### Table of maximum zone-centre phonon frequency without LO shift, minimum optical phonon frequency and volume per atom for crystals that contain barium

The maximum zone-centre phonon frequency without LO shift, minimum optical phonon frequency and volume per atom reported here for 12 crystals that contain barium are calculated values. I obtained them with MACE-MPA-0, as implemented in MACE, and list them in the table. The mean atomic mass is given for reference and comes from the chemical formula, not from any calculation.

<table>
<tr><th>crystal</th><th>structure</th><th>max. phonon at Γ, no LO shift (cm⁻¹)</th><th>mean atomic mass (u)</th><th>min. optical phonon at Γ (cm⁻¹)</th><th>volume per atom (Å³)</th></tr>
<tr><td>BaInAuAs2</td><td>P3m1</td><td>159.3</td><td>119.8</td><td>44.69</td><td>28.51</td></tr>
<tr><td>Ba2Au3Bi3O8</td><td>R32</td><td>399.1</td><td>101.3</td><td>−210.27</td><td>17.79</td></tr>
<tr><td>Ba2MgAs2</td><td>Cmc2_1</td><td>225.7</td><td>89.8</td><td>53.13</td><td>33.30</td></tr>
<tr><td>BaCaHg2O4</td><td>P4/mmm</td><td>475.2</td><td>80.3</td><td>−102.40</td><td>17.05</td></tr>
<tr><td>Ba2In2HgO6</td><td>R-3m</td><td>607.6</td><td>72.8</td><td>−138.39</td><td>20.10</td></tr>
<tr><td>Ba2SnPbO6</td><td>C2/m</td><td>637.7</td><td>69.7</td><td>41.86</td><td>15.52</td></tr>
<tr><td>BaAlCdSi2</td><td>P3m1</td><td>283.3</td><td>66.6</td><td>66.97</td><td>26.37</td></tr>
<tr><td>Ba2TaRuO6</td><td>Fm-3m</td><td>721.3</td><td>65.3</td><td>115.96</td><td>13.83</td></tr>
<tr><td>BaZrSnPbO6</td><td>Pmmm</td><td>715.9</td><td>65.0</td><td>−110.14</td><td>14.75</td></tr>
<tr><td>BaSrZr2O6</td><td>I-42m</td><td>744.8</td><td>50.3</td><td>−61.53</td><td>14.91</td></tr>
<tr><td>BaNaCeAsO6</td><td>F-43m</td><td>693.5</td><td>47.1</td><td>13.02</td><td>13.92</td></tr>
<tr><td>Ba2ScAl3O8</td><td>P3</td><td>931.0</td><td>37.8</td><td>−39.23</td><td>16.37</td></tr>
</table>

I find the highest minimum optical phonon frequency for Ba2TaRuO6 (115.96 cm⁻¹) and the lowest minimum optical phonon frequency for Ba2Au3Bi3O8 (−210.27 cm⁻¹). The maximum zone-centre phonon frequency without LO shift and the minimum optical phonon frequency show no consistent relation across these crystals. Averaged over the 9 crystals that contain oxygen, the minimum optical phonon frequency is −54.57 cm⁻¹. For the other crystals the mean is 54.93 cm⁻¹. I follow the usual convention of reporting imaginary phonon frequencies as negative values. A structure with such a frequency is not stable in this form.